The lattice parameter b, lattice parameter c and Fermi velocity of crystals of space group Pmmm that contain gallium

We look at the lattice parameter b, lattice parameter c and Fermi velocity of 10 crystals of space group Pmmm that contain gallium. The numbers are calculated, not measured. The method is PBEsol, and the program is GPAW.

\begin{tabular}{lrrr}
\hline
crystal & b (Å) & c (Å) & mean Fermi velocity (×10⁵ m/s) \\
\hline
ScZrGa2 & 3.9230 & 6.060 & 3.4 \\
ScTaGa2 & 3.9591 & 5.857 & 4.2 \\
ScNbGa2 & 3.9283 & 5.840 & 4.1 \\
Ta2AlGa & 4.1330 & 5.613 & 5.7 \\
TiMnGa2 & 3.7775 & 5.499 & 3.2 \\
Nb2GaRh & 4.0748 & 5.411 & 4.7 \\
GaCu3 & 3.5890 & 5.182 & 9.9 \\
GaCdCu & 4.1511 & 4.594 & 10.5 \\
ZnGaCu & 4.1840 & 4.224 & 10.8 \\
AlGaCu & 4.0663 & 4.102 & 10.3 \\
\hline
\end{tabular}

The Fermi velocity and the lattice parameter c tend to move in opposite directions. A higher Fermi velocity mostly comes with a smaller lattice parameter c. An exception appears with ScTaGa2 and TiMnGa2. Of the two, ScTaGa2 has the higher Fermi velocity: 4.2 ×10⁵ m/s versus 3.2 ×10⁵ m/s. Its lattice parameter c, however, is larger: 5.857 Å versus 5.499 Å. The 4 crystals that contain copper have a mean Fermi velocity of 10.4 ×10⁵ m/s. The others have a mean of 4.2 ×10⁵ m/s. The range of the Fermi velocity runs from 3.2 ×10⁵ m/s for TiMnGa2 to 10.8 ×10⁵ m/s for ZnGaCu.